Effective electron mass and minimum direct gap of crystals that contain carbon

Calculations with PBEsol, run in CP2K, gave the effective electron mass and minimum direct gap of 8 crystals that contain carbon, which are listed in the table. Structural relaxation had been carried out earlier with r2SCAN+D3(BJ), and the relaxed structures were used as given. The column for mean atomic mass was filled in from the formulas, not from the calculations.

<table>
<tr><th>crystal</th><th>structure</th><th>electron mass (mₑ)</th><th>mean atomic mass (u)</th><th>minimum direct gap (eV)</th></tr>
<tr><td>Te2C</td><td>Pnma</td><td>0.810</td><td>89.1</td><td>0.958</td></tr>
<tr><td>CO2</td><td>Pnma</td><td>0.836</td><td>14.7</td><td>6.861</td></tr>
<tr><td>PH2C8OF3</td><td>P-1</td><td>3.268</td><td>13.5</td><td>1.542</td></tr>
<tr><td>NiH12C12N2Cl4</td><td>P-1</td><td>1.021</td><td>12.4</td><td>0.590</td></tr>
<tr><td>PtH12C12N2Cl4</td><td>P-1</td><td>0.892</td><td>16.8</td><td>0.859</td></tr>
<tr><td>PdH12C12N2Cl4</td><td>P-1</td><td>0.987</td><td>14.0</td><td>1.121</td></tr>
<tr><td>Se2C</td><td>Pnma</td><td>1.226</td><td>56.7</td><td>2.189</td></tr>
<tr><td>PH2SeC8F3</td><td>P-1</td><td>3.812</td><td>17.7</td><td>1.528</td></tr>
</table>

Comparing the mean atomic mass with the effective electron mass gave no clear pattern for the crystals in the table.